### Computed values of outward shift of the neighbours and defect formation energy for point defects in crystals that contain titanium

UPET calculations with PET-OMat-S provided the outward shift of the neighbours and defect formation energy of the 7 point defects in crystals that contain titanium in the table.

```
crystal     crystal structure                                      defect  mean outward shift of neighbours (Å)  defect formation energy (eV)
Ti2TaNbSi4               Pmmm                Ta vacancy, cell of 31 atoms                                  −0.1                         1.550
Ti5C2N3                  C2/m  Ti vacancy (site 1 of 3), cell of 29 atoms                                   0.1                         4.727
Hf2TiCN2                P-3m1                Ti vacancy, cell of 23 atoms                                   0.1                         3.338
TiMoC2                   R-3m         Ti-on-Mo antisite, cell of 28 atoms                                   0.0                        −1.890
ZrTiNbN3                 I4mm         Nb-on-Zr antisite, cell of 30 atoms                                   0.0                         1.643
HfTi3O8                    P2  Ti vacancy (site 2 of 3), cell of 23 atoms                                   0.2                        14.859
TiCoNiSi6                P3m1         Ti-on-Ni antisite, cell of 36 atoms                                   0.1                         2.272
```

Where the defect formation energy is higher, the outward shift of the neighbours is mostly larger too. The Ta vacancy in Ti2TaNbSi4 and the Ti-on-Mo antisite in TiMoC2 are one exception. The Ta vacancy in Ti2TaNbSi4 has the higher defect formation energy of the two, 1.550 eV compared with −1.890 eV, while its outward shift of the neighbours, −0.1 Å, is smaller than that of the Ti-on-Mo antisite in TiMoC2, 0.0 Å.

The defects considered are neutral. Their energies are given with respect to exchange of atoms with the pure elements.